For 13 crystals that contain lead, the band gaps were obtained from BLYP calculations carried out with SIESTA, and the results are collected in the following table. The underlying structures are those obtained from an earlier relaxation with PBE. Unlike the other columns, the mean atomic mass is determined by the formula alone and was not calculated.

```
crystal,structure,band gap (eV),mean atomic mass (u)
Sn2Pb2TeS3,Pmmm,0.0,109.4
GaPb2BiO6,Fm-3m,0.0,78.9
HfNiPb5,P4/mmm,0.0,181.9
VPbSO2,P4/mmm,0.0,64.4
Sn2Pb3Se3S2,R-3m,0.3,116.0
Pb6SeS5,P2/m,0.6,123.5
Pb4TeSeS2,R3m,0.7,137.4
CdPbSeS,R3m,1.3,107.7
ScPb2BiO6,Fm-3m,1.6,76.4
PbTiO3,I4/mcm,1.7,60.6
BaTi2PbO6,Pmm2,2.1,53.6
SrZr2PbO6,P4/mmm,3.1,57.3
Ba4Zr5PbO15,Cmmm,3.2,58.1
```

Those 6 crystals in the table that contain sulfur average 0.5 eV in band gap, while the others average 1.7 eV. A larger band gap is usually accompanied by a lower mean atomic mass in this table. Not every crystal fits. Pb4TeSeS2 has a larger band gap than GaPb2BiO6 (0.7 eV against 0.0 eV), but a higher mean atomic mass (137.4 u against 78.9 u).